For 6 crystals of space group Pm that contain germanium we calculated the density of states at the Fermi level and formation energy with PBEsol in VASP, and the table collects those values. The mean atomic mass column is just worked out from the formula of each crystal.

<table>
<tr><th>crystal</th><th>DOS at the Fermi level (states/eV per atom)</th><th>formation energy (eV/atom)</th><th>mean atomic mass (u)</th></tr>
<tr><td>Pd3PtSi2Ge2</td><td>0.23</td><td>-0.582</td><td>89.47</td></tr>
<tr><td>Pd3PtGe2Sn2</td><td>0.24</td><td>-0.539</td><td>112.13</td></tr>
<tr><td>PdPtSiGe</td><td>0.26</td><td>-0.605</td><td>100.55</td></tr>
<tr><td>Ga2Pd3PtGe2</td><td>0.26</td><td>-0.581</td><td>99.88</td></tr>
<tr><td>Ni3PdGe4</td><td>0.28</td><td>-0.392</td><td>71.63</td></tr>
<tr><td>V2Pd3PtGe2</td><td>0.76</td><td>-0.324</td><td>95.19</td></tr>
</table>

A crystal with a higher formation energy here usually also has a higher density of states at the Fermi level, though it isn't a strict rule. Not every crystal fits, though. Pd3PtGe2Sn2 has a formation energy of -0.539 eV/atom against -0.605 eV/atom for PdPtSiGe, but its density of states at the Fermi level, at 0.24 states/eV per atom, is lower than the 0.26 states/eV per atom of PdPtSiGe.